Below are 6 crystals of space group P-3m1. Their net spin moment per atom, density of states near the Fermi level and degree of spin polarisation near the Fermi level come from WC calculations run in FLEUR. Before these calculations, the structures had been relaxed with r2SCAN.

```
crystal,net moment per atom (μB),DOS within 0.2 eV of the Fermi level (states/eV per atom),degree of spin polarisation (%)
Fe3Co2Ni,2.055,1.249,75.18
Fe3Co2Pt,2.100,1.176,74.11
Fe3Co2Pd,2.054,1.113,74.00
Co5Pd,1.447,1.120,71.23
MnFe3Co2,2.186,0.987,29.59
HfCrN2,0.586,0.318,21.83
```

The degree of spin polarisation near the Fermi level and the density of states near the Fermi level tend to go together. A higher degree of spin polarisation near the Fermi level usually comes with a higher density of states near the Fermi level. One case against the tendency: Fe3Co2Pd has a degree of spin polarisation near the Fermi level of 74.00 % and Co5Pd one of 71.23 %, but the density of states near the Fermi level of Fe3Co2Pd (1.113 states/eV per atom) is lower than that of Co5Pd (1.120 states/eV per atom). The highest density of states near the Fermi level in the set belongs to Fe3Co2Ni at 1.249 states/eV per atom, the lowest to HfCrN2 at 0.318 states/eV per atom. For Fe3Co2Ni 1.249 states/eV per atom, Fe3Co2Pd 1.113 states/eV per atom, Fe3Co2Pt 1.176 states/eV per atom, where one element moves down its group, the density of states near the Fermi level does not follow a single direction.